Given: the band gaps of 7 crystals of two elements, as calculated with HSE06@PBE in GPAW 26.7.0. Before these calculations, the crystal structures were relaxed with PBE+D3(BJ). The mean atomic mass follows directly from the formula and is not a calculated value.

```
crystal            mean atomic mass (u)  band gap (eV)
MgCl2 (CdI2 type)                 31.74           6.94
ZnO (rock salt)                   40.69           2.63
MoS2 (P6_3/mmc)                   53.36           1.25
MgBr2 (CdI2 type)                 61.37           5.55
BaCl2 (CdI2 type)                 69.41           6.32
MgI2 (R-3m)                       92.70           4.17
MgI2 (CdI2 type)                  92.70           4.43
```

The largest band gap belongs to MgCl2, at 6.94 eV, and the smallest band gap to MoS2, at 1.25 eV. Here the mean atomic mass does not follow the band gap in any clear pattern. Across MgCl2 6.94 eV, MgBr2 5.55 eV, MgI2 (CdI2 type) 4.43 eV, where one element moves down its group, the band gap drops step by step. Split the table: 4 crystals contain magnesium, with a mean band gap of 5.27 eV. The others average 3.40 eV.